The mean nearest-neighbour distance, electron affinity and band gap below are computed values. We got them with LDA in CP2K, for 12 films with (100) faces that contain oxygen.

| crystal | crystal structure | film | mean nearest-neighbour distance (Å) | electron affinity (eV) | band gap (eV) |
|---|---|---|---|---|---|
| TiSiO4(100) | Cmmm | 9.4 Å | 1.766 | 7.188 | 0.63 |
| SnSiO4(100) | Pmn2_1 | 7.4 Å | 1.804 | 6.197 | 0.54 |
| SiGeO4(100) | P-42_1m | 8.6 Å | 1.753 | 5.579 | 3.18 |
| TiO2(100) | Pbcn | 6.8 Å | 1.824 | 5.554 | 2.53 |
| SiO2(100) | rutile | 6.4 Å | 1.717 | 4.308 | 4.90 |
| KLaTi2O6(100) | I-42m | 10.9 Å | 1.978 | 4.184 | 2.38 |
| AlGaO3(100) | C2/m | 11.8 Å | 1.793 | 4.113 | 3.34 |
| MgZnGe3O8(100) | – | 10 Å, Zn at the surface | 1.874 | 4.047 | 3.20 |
| BSbO4(100) | I-4 | 4.8 Å | 1.496 | 3.171 | 3.26 |
| Al2O3(100) | C2/m | 17.4 Å | 1.772 | 2.499 | 4.55 |
| LaAlO3(100) | I4/mcm | 5.4 Å | 1.926 | 2.390 | 3.73 |
| Si3S2O4(100) | – | 8 Å, S at the surface | 1.715 | 2.001 | 4.73 |

Now compare the electron affinity with the band gap. A larger electron affinity mostly comes with a smaller band gap. Here's an exception. The electron affinity of SiO2(100), 4.308 eV, is larger than the 3.171 eV of BSbO4(100). Even so, the band gap of SiO2(100) is larger: 4.90 eV, where BSbO4(100) has 3.26 eV. Here's another one. SiGeO4(100) has the larger electron affinity, 5.579 eV against 4.184 eV for KLaTi2O6(100). But its band gap is larger: 3.18 eV against 2.38 eV.